Using VASP with r2SCAN, the net spin moment per atom, density and mean nearest-neighbour distance were computed for 16 crystals of space group I4mm. The table below summarises the results.

```
crystal,net moment per atom (μB),density (g/cm³),mean nearest-neighbour distance (Å)
KNaNiF4,0.00,3.392,2.106
Li6VBr7Cl,0.20,3.586,2.646
Ca3HfCrO7,0.17,5.047,2.047
LaMgTiO4,0.14,5.275,1.924
Sr3ZrRuO7,0.18,5.556,2.151
SrCrInO4,0.43,6.095,2.024
SrMnInO4,0.56,6.106,2.032
ZrCr2CN2,0.89,6.244,2.075
Nb2VCN2,0.31,7.290,2.114
Mn4Fe8Co3Ni,2.60,7.757,2.462
Mn4Fe8CoNi3,2.50,7.785,2.471
V2MnGaCo4,1.00,8.133,2.459
FeCoNi,1.80,8.669,2.462
MnFe2CoNi6Pd6,1.17,9.901,2.534
CoCuPt,0.75,13.698,2.558
CoNiPt,1.02,13.912,2.524
```

The table showed a tendency for the net spin moment per atom to be larger in crystals where the density was higher. This tendency did not hold for CoCuPt and Mn4Fe8Co3Ni. Although CoCuPt had the higher density (13.698 g/cm³ against 7.757 g/cm³), its net spin moment per atom of 0.75 μB was smaller than the 2.60 μB of Mn4Fe8Co3Ni. Of the crystals in the table, Mn4Fe8Co3Ni had the largest net spin moment per atom, at 2.60 μB, and KNaNiF4 the smallest, at 0.00 μB. Splitting the table gave a mean net spin moment per atom of 2.02 μB for the 4 crystals that contain iron and of 0.47 μB for the others.